Using the unnamed code, I obtained the volume per atom, formation energy, Young's modulus and Poisson's ratio of 18 crystals of three elements at the PBEsol level. These calculated values are listed in the table.

| crystal | structure | volume per atom (Å³) | formation energy (eV/atom) | Young's modulus (GPa) | Poisson's ratio |
|---|---|---|---|---|---|
| Fe2Si3Ge | I4mm | 12.6 | -0.40 | 297 | 0.226 |
| Mg3ZnSi2 | Pn-3m | 19.9 | -0.07 | 94 | 0.237 |
| Th2AlH4 | I4/mcm | 13.1 | -0.51 | 163 | 0.241 |
| Al2CoRu | P4/mmm | 12.3 | -0.62 | 295 | 0.258 |
| Ga5InSb6 | P3m1 | 29.5 | -0.09 | 70 | 0.264 |
| Al7AsP6 | Cm | 20.8 | -0.56 | 114 | 0.275 |
| TiGa2Ag | P-6m2 | 16.0 | -0.24 | 147 | 0.284 |
| Zr2TiN | P6_3/mmc | 16.3 | -0.90 | 180 | 0.287 |
| YScO3 | Pnma | 12.1 | -3.64 | 222 | 0.290 |
| Al3Ru4Mo | I4/mmm | 13.5 | -0.54 | 308 | 0.291 |
| HfTiPd6 | P4/mmm | 15.0 | -0.78 | 255 | 0.293 |
| In6As5P | P3m1 | 27.7 | -0.19 | 69 | 0.299 |
| Zr3Si3N8 | R3 | 11.6 | -1.20 | 188 | 0.303 |
| LuCoRh | Imma | 15.3 | -0.52 | 157 | 0.317 |
| TlAg2I3 | Cmcm | 34.8 | -0.47 | 19 | 0.317 |
| TaNbC2 | P-6 | 11.9 | -0.11 | 232 | 0.352 |
| MgAu2P | Cmcm | 17.9 | -0.23 | 64 | 0.363 |
| PdPt3Se8 | R-3 | 19.2 | -0.26 | 95 | 0.372 |

The Young's modulus ranges from 19 GPa for TlAg2I3 to 308 GPa for Al3Ru4Mo. As a rule, though not without exception, a crystal with a higher Young's modulus has a smaller volume per atom here. I find a departure from this tendency in Al3Ru4Mo and Zr3Si3N8. The Young's modulus is 308 GPa for Al3Ru4Mo and 188 GPa for Zr3Si3N8, so it is higher for Al3Ru4Mo, yet the volume per atom of Al3Ru4Mo, 13.5 Å³, is larger than the 11.6 Å³ of Zr3Si3N8. Averaged over the 3 crystals that contain phosphorus, the Young's modulus is 82 GPa. For the other crystals the mean is 181 GPa.